**Calculated band gap, effective electron mass and effective hole mass of crystals of three elements**

Below, 11 crystals of three elements are listed together with their band gap, effective electron mass and effective hole mass, which were obtained from vdW-DF-cx calculations in SIESTA. The crystal structures had been relaxed with rev-vdW-DF2 before these calculations were made.

\begin{tabular}{lrrrr}
\hline
crystal & structure & band gap (eV) & electron mass (mₑ) & hole mass (mₑ) \\
\hline
Y2Ge2Te5 & P-3m1 & 0.95 & 0.6 & 0.6 \\
GeSnS2 & Pma2 & 0.64 & 0.3 & 0.2 \\
In2BrCl & Amm2 & 1.12 & 0.2 & 0.3 \\
B8PN7 & Fmm2 & 2.05 & 0.4 & 0.9 \\
B8AsN7 & Fmm2 & 1.80 & 0.4 & 0.8 \\
Sc2Ge2S5 & P-3m1 & 0.94 & 0.4 & 0.5 \\
W2TeSe3 & C2/m & 0.84 & 0.5 & 1.0 \\
Zr2SeS3 & P3m1 & 0.49 & 0.6 & 0.3 \\
Al2PN & P-6m2 & 0.37 & 0.2 & 1.3 \\
Sc4GeTe7 & P-3m1 & 0.44 & 0.6 & 0.4 \\
Mo4Te7S & Cm & 0.53 & 0.6 & 2.8 \\
\hline
\end{tabular}

No clear relation between the effective electron mass and the band gap is seen in this table. The mean band gap is 1.41 eV for the 3 crystals that contain nitrogen and 0.74 eV for all others. The largest band gap in the table is found for B8PN7 (2.05 eV), the smallest for Al2PN (0.37 eV).